Computed band gap on the k-point mesh and maximum atomic spin moment for crystals of space group Pc

Calculations with r2SCAN in VASP gave the band gap on the k-point mesh and maximum atomic spin moment of 15 crystals of space group Pc, which are collected in the table below. The crystal structures had been relaxed with PBE+U before these calculations were made. Gaps under 0.1 eV are given as zero.

```
crystal      gap on the k-point mesh (eV)  max. spin moment of an atom (μB)
Li3Fe2Si2O8                          0.00                               4.0
Co3RhO6                              0.00                               2.3
ScMnAl2O6                            0.22                               3.8
V2Ag3AuO6                            0.46                               1.1
VMoSb2O8                             0.61                               1.7
MnAgSi3O8                            0.74                               3.7
CaFeReO6                             0.74                               4.1
Cr3CoO6                              1.11                               2.9
FeNiAs2O8                            1.36                               4.1
LiNiGe3O8                            1.51                               2.0
RbK5Cr2O7                            1.66                               1.8
CoAu2SiO4                            1.71                               2.7
Tl2CoSiO4                            1.72                               2.6
Cs6TiCrO7                            1.78                               1.8
K2CoSiO4                             2.10                               2.6
```

The maximum atomic spin moment and the band gap on the k-point mesh did not appear to be related in any clear way for these crystals.